How films with (111) faces differ in work function and density of states near the Fermi level

For 7 films with (111) faces, the work function and density of states near the Fermi level shown below come from calculations with optB88-vdW, run in VASP. These values rest on structures that had already been relaxed with a different method, PBE.

```
crystal,crystal structure,film,work function (eV),DOS within 0.2 eV of the Fermi level (states/eV per atom)
Ir2P(111),–,"10 Å, Ir at the surface",5.3,0.33
Rh2Ir4P3(111),–,"10 Å, Rh at the surface",4.9,0.36
Ir4Ru2P3(111),–,"10 Å, Ru at the surface",4.9,0.80
HfRh3(111),Cu3Au type,9.1 Å,4.9,1.04
La9InSn2(111),–,"9 Å, Sn at the surface",3.3,1.37
La9Al2In(111),–,"9 Å, Al at the surface",3.3,1.41
La3In(111),–,"9 Å, In at the surface",3.4,1.43
```

Looking at density of states near the Fermi level alone, La3In(111) leads with 1.43 states/eV per atom, and Ir2P(111) trails with 0.33 states/eV per atom. Where the work function is larger, the density of states near the Fermi level is mostly lower. The tendency has exceptions, among them La3In(111) and La9InSn2(111). Although the work function of La3In(111) is larger, at 3.4 eV against 3.3 eV, its density of states near the Fermi level is higher: 1.43 states/eV per atom against 1.37 states/eV per atom. Split the table in two. The 3 crystals that contain iridium average 0.50 states/eV per atom in density of states near the Fermi level, the remainder 1.31 states/eV per atom.